## Exercise: electron affinity and mean nearest-neighbour distance for a set of films that contain oxygen

We begin with a table of 8 films that contain oxygen, giving the electron affinity and mean nearest-neighbour distance of each as calculated with PBE in the unnamed program.

<table>
<tr><th>crystal</th><th>crystal structure</th><th>film</th><th>electron affinity (eV)</th><th>mean nearest-neighbour distance (Å)</th></tr>
<tr><td>In2O3(0001)</td><td>R-3c</td><td>14.8 Å</td><td>5.15</td><td>2.1179</td></tr>
<tr><td>MgSnO3(11-20)</td><td>R-3</td><td>5.3 Å</td><td>4.81</td><td>2.0151</td></tr>
<tr><td>SnSiO4(010)</td><td>Cmmm</td><td>13.0 Å</td><td>5.85</td><td>1.8631</td></tr>
<tr><td>LiSiNO(100)</td><td>Pca2_1</td><td>7.9 Å</td><td>2.48</td><td>1.6958</td></tr>
<tr><td>SrMoO4(001)</td><td>I4_1/a</td><td>9.1 Å</td><td>3.52</td><td>1.9138</td></tr>
<tr><td>Al2O3(11-20)</td><td>R-3c</td><td>9.6 Å</td><td>3.69</td><td>1.8380</td></tr>
<tr><td>Sr4As2O(100)</td><td>I4/mmm</td><td>4.9 Å</td><td>2.01</td><td>2.7468</td></tr>
<tr><td>TiO2(001)</td><td>P2_1/c</td><td>7.5 Å</td><td>4.79</td><td>1.8326</td></tr>
</table>

The electron affinity does not follow the mean nearest-neighbour distance in any obvious way here. Looking down the mean nearest-neighbour distance column, the values run from 1.6958 Å for LiSiNO(100) up to 2.7468 Å for Sr4As2O(100).